### Results for point defects in crystals that contain selenium: defect formation energy and maximum shift of a host atom

We calculated the defect formation energy and maximum shift of a host atom of 7 point defects in crystals that contain selenium with PET-OMat-S+D3(BJ), using UPET, and the results are given below.

\begin{tabular}{lrrrr}
\hline
crystal & crystal structure & defect & defect formation energy (eV) & max. shift of a host atom (Å) \\
\hline
W3MoSe7S & P3m1 & Se vacancy (site 2 of 7), cell of 35 atoms & 3.35 & 0.1 \\
Sn2SeS3 & C2/m & Se interstitial, cell of 25 atoms & 1.64 & 2.0 \\
Zn3Se2S & P3m1 & Cu interstitial, cell of 25 atoms & 2.17 & 0.2 \\
Pt2Sn2SeS7 & P3m1 & Sn interstitial, cell of 37 atoms & 0.78 & 0.6 \\
WMo3Se8 & P-6m2 & Se vacancy (site 4 of 4), cell of 47 atoms & 3.30 & 0.0 \\
Sn4SeS7 & Pm & S vacancy (site 7 of 7), cell of 23 atoms & 1.73 & 0.7 \\
CdHgTeSe & P3m1 & Te vacancy, cell of 35 atoms & 1.35 & 0.8 \\
\hline
\end{tabular}

Where the defect formation energy was higher, the maximum shift of a host atom was usually smaller. The Se interstitial in Sn2SeS3 and the Sn interstitial in Pt2Sn2SeS7 went against this. The Se interstitial in Sn2SeS3 had the higher defect formation energy, 1.64 eV against 0.78 eV, but its maximum shift of a host atom, 2.0 Å, was larger than the 0.6 Å of the Sn interstitial in Pt2Sn2SeS7. All defects were treated as neutral, with energies referred to exchange of atoms with the pure elements.